Using Quantum ESPRESSO 7.5 with LDA, the formation energy and net spin moment per atom were calculated for 15 crystals that contain nickel. The table below shows what came out. The mean atomic mass is given for reference. It follows from the formula and is not something the calculations produce.

| crystal | structure | formation energy (eV/atom) | net moment per atom (μB) | mean atomic mass (u) |
|---|---|---|---|---|
| MgCdNi4O8 | F-43m | -1.3458 | 0.249 | 35.7 |
| CdNi2O4 | spinel | -1.1028 | 0.252 | 42.0 |
| Ni5Pd2 | C2/m | 0.0573 | 0.546 | 72.3 |
| MnFe2Ni8Pt | Pmmm | -0.0783 | 1.173 | 69.3 |
| Fe4Ni | Fmmm | 0.0270 | 1.800 | 56.4 |
| MnFe2Ni8Pd | Pmmm | -0.0456 | 1.176 | 61.9 |
| Fe2Co2NiPd | Cm | 0.0461 | 1.562 | 65.8 |
| Fe3CoNiPd | Amm2 | 0.0378 | 1.675 | 65.3 |
| ZnNi2O4 | spinel | -1.2658 | 0.269 | 35.3 |
| Fe3Ni5 | P2/m | -0.0065 | 1.312 | 57.6 |
| CaZrCo5Ni5 | Cmm2 | -0.0636 | 0.679 | 60.0 |
| CaCdNi4O8 | F-43m | -1.3793 | 0.262 | 36.8 |
| NiMoSi | half-Heusler | -0.0037 | 0.351 | 60.9 |
| FeNi3Ag2O8 | R-3m | -0.9962 | 0.036 | 41.1 |
| Fe3Ni2Au3 | P2/m | 0.1511 | 1.128 | 109.5 |

The net spin moment per atom spans a range from 0.036 μB for FeNi3Ag2O8 up to 1.800 μB for Fe4Ni. These are the smallest and largest values in the table. The formation energy and the net spin moment per atom tend to go together here. In most cases, a crystal whose formation energy is higher also has a net spin moment per atom that is larger, although there can be exceptions. We can see an exception when we compare Ni5Pd2 with Fe3Ni5. Ni5Pd2 has the higher formation energy (0.0573 eV/atom against -0.0065 eV/atom), and yet its net spin moment per atom of 0.546 μB is smaller than the 1.312 μB of Fe3Ni5. Let us look at one more case that does not follow the pattern. For NiMoSi the formation energy is -0.0037 eV/atom and for MnFe2Ni8Pt it is -0.0783 eV/atom, so NiMoSi has the higher formation energy. Even so, its net spin moment per atom of 0.351 μB is smaller than the value of 1.173 μB for MnFe2Ni8Pt.